# Computed distance to the site's neighbours and change in volume per atom of point defects in crystals that contain silicon

All 13 point defects in crystals that contain silicon in the table were calculated in the chgnet package with CHGNet 0.3.0, and the distance to the site's neighbours and change in volume per atom given are the resulting values.

| crystal | crystal structure | defect | mean distance to neighbours (Å) | change in volume (%) |
|---|---|---|---|---|
| Si5SnC6 | P3m1 | P-doped, cell of 36 atoms | 2.20 | 3.262 |
| TiNbPd2Si2 | Pmn2_1 | 25% As | 2.65 | 1.743 |
| VPtSi | half-Heusler | 25% Al | 2.57 | 1.444 |
| Y2Si2O7 | C2/m | 12.5% Ga | 1.84 | 1.384 |
| CoNiSi | half-Heusler | Al-doped, cell of 24 atoms | 2.45 | 1.283 |
| MnCo2Si | Heusler | Ga-doped, cell of 32 atoms | 2.54 | 1.016 |
| SiGe5 | Cm | 25% Ga, +1.5% biaxial strain in the (11-20) plane | 2.51 | 0.580 |
| Si5Ge3 | Cm | 16.7% Al | 2.50 | 0.479 |
| NiPdSi2 | Pmm2 | 12.5% C | 2.59 | −0.426 |
| PdPt3Si2Ge2 | Pm | 25% Al | 2.72 | −0.937 |
| SiSn3C4 | Amm2 | 16.7% B | 1.74 | −1.272 |
| TiNbSi4 | C2/m | 25% W | 2.64 | −1.545 |
| TiPtSi | half-Heusler | Cu-doped, cell of 24 atoms | 2.48 | −1.652 |

The change in volume per atom is largest for P-doped Si5SnC6 and smallest for Cu-doped TiPtSi, at 3.262 % and −1.652 % respectively. Across these crystals, the change in volume per atom and the distance to the site's neighbours do not appear to be related in any obvious way.